**Elastic constant C33 and maximum zone-centre phonon frequency without LO shift of crystals of space group P3m1**

Listed here are 18 crystals of space group P3m1 together with their elastic constant C33 and maximum zone-centre phonon frequency without LO shift, each value having been calculated at the PET-OMAD-S level in UPET 0.3.1.

| crystal | C33 (GPa) | max. phonon at Γ, no LO shift (cm⁻¹) |
|---|---|---|
| AlGa5In2P8 | 159 | 432.6 |
| Ga5InP6 | 161 | 374.1 |
| Be3CdSe2S2 | 172 | 619.3 |
| PdPtSnSb | 206 | 204.0 |
| Al2GaIn3N6 | 329 | 770.6 |
| HfMoCO | 479 | 707.5 |
| InBN2 | 547 | 1131.8 |
| Ga2SbAs | 117 | 237.5 |
| ScInAsN | 130 | 460.4 |
| Al2CuGeC | 129 | 660.4 |
| Si4GeC | 243 | 644.1 |
| Al5BPN5 | 360 | 893.1 |
| Hf5NbAl2C4 | 259 | 622.4 |
| GeSnPbC | 77 | 592.3 |
| InBSb2 | 132 | 501.3 |
| Ta2NbMoC2 | 404 | 676.0 |
| WMoSi2C4 | 467 | 791.4 |
| AlW2N3 | 544 | 958.5 |

The extremes of the elastic constant C33 in this set are InBN2, at 547 GPa, and GeSnPbC, at 77 GPa, the former being the highest and the latter the lowest. As a rule, those crystals whose elastic constant C33 is higher also have a maximum zone-centre phonon frequency without LO shift that is higher. Not every crystal fits. PdPtSnSb has a higher elastic constant C33 than Al2CuGeC (206 GPa against 129 GPa), but a lower maximum zone-centre phonon frequency without LO shift (204.0 cm⁻¹ against 660.4 cm⁻¹). Splitting the table into the 3 crystals that contain molybdenum and the remainder gives mean elastic constants C33 of 450 GPa and 238 GPa, respectively.

Calculations of this kind do not show whether all of these crystals can be made, and some of them exist only on paper.